Listed below are 6 crystals of space group P3m1 together with their band gap, formation energy and volume per atom. These values were obtained from r2SCAN-L calculations in VASP 6.6.1. It should be kept in mind that the mean atomic mass follows from the composition and was not calculated.

| crystal | band gap (eV) | formation energy (eV/atom) | volume per atom (Å³) | mean atomic mass (u) |
|---|---|---|---|---|
| MgHfN2 | 2.65 | −1.5680 | 12.336 | 57.7 |
| MgTiN2 | 1.68 | −1.3885 | 10.877 | 25.0 |
| Al2BAs3 | 0.57 | −0.2342 | 19.895 | 48.3 |
| Al2Cu3Ag | 0.00 | −0.0220 | 13.964 | 58.7 |
| Ga2Cu3Ag | 0.00 | 0.0634 | 14.303 | 73.0 |
| In2Cu3Ag | 0.00 | 0.1989 | 17.028 | 88.0 |

The data indicate that formation energy and band gap tend to move in opposite directions. A higher formation energy is mostly accompanied by a smaller band gap. Separating the 3 crystals that contain silver from the rest gives mean band gaps of 0.00 eV and 1.63 eV, respectively.